# Minimum direct gap and ionisation energy of sheets that contain antimony from calculation

All values of minimum direct gap and ionisation energy in the table refer to 9 sheets that contain antimony and were computed with the unnamed plane-wave code at the r2SCAN level.

| crystal | minimum direct gap (eV) | ionisation energy (eV) |
|---|---|---|
| Pb3BiSb5Te12 | 1.244 | 5.322 |
| BiSbTe2Se | 1.150 | 5.347 |
| Bi2Sb4Te9 | 1.129 | 5.246 |
| Sc2Sb4Te9 | 1.060 | 5.171 |
| Ge3BiSb5Te12 | 1.005 | 5.066 |
| Sn3BiSb5Te12 | 0.903 | 5.019 |
| Ga2Sb4Te9 | 0.594 | 4.955 |
| BSb | 0.449 | 4.663 |
| In2Sb4Te9 | 0.312 | 5.090 |

In general, a larger minimum direct gap goes along with a higher ionisation energy in this set. For Sn3BiSb5Te12 and In2Sb4Te9 the tendency does not hold. With 0.903 eV, the minimum direct gap of Sn3BiSb5Te12 is larger than the 0.312 eV of In2Sb4Te9, yet its ionisation energy, 5.019 eV, is lower than 5.090 eV. Among the crystals in the table, BiSbTe2Se has the highest ionisation energy (5.347 eV), whereas BSb has the lowest (4.663 eV).